### Maximum zone-centre phonon frequency without LO shift and density of states near the Fermi level of crystals of three elements

In this section I turn to 11 crystals of three elements. Their maximum zone-centre phonon frequency without LO shift and density of states near the Fermi level, as listed below, come from calculations with PBEsol that I carried out in Quantum ESPRESSO 7.5.

\begin{tabular}{lrr}
\hline
crystal & max. phonon at Γ, no LO shift (cm⁻¹) & DOS within 0.2 eV of the Fermi level (states/eV per atom) \\
\hline
NaLiO4 (P2/m) & 1181.3 & 0.90 \\
VMoC2 (R-3m) & 714.6 & 0.54 \\
CrMoN2 (P-3m1) & 652.5 & 0.64 \\
Pb2HN (R-3m) & 423.6 & 0.24 \\
GaCd3N (Pm-3m) & 369.8 & 0.59 \\
SrCu2Si2 (I4/mmm) & 348.0 & 0.32 \\
AlNiCu2 (F-43m) & 316.3 & 0.40 \\
CaMo2As2 (I4/mmm) & 277.2 & 0.70 \\
LaScGe (I4/mmm) & 242.4 & 1.27 \\
LaScPb (I4/mmm) & 203.0 & 1.54 \\
Zn2AgAu (Heusler) & 158.3 & 0.23 \\
\hline
\end{tabular}

Between maximum zone-centre phonon frequency without LO shift and density of states near the Fermi level the table shows no evident connection. The maximum zone-centre phonon frequency without LO shift ranges from 158.3 cm⁻¹ for Zn2AgAu to 1181.3 cm⁻¹ for NaLiO4.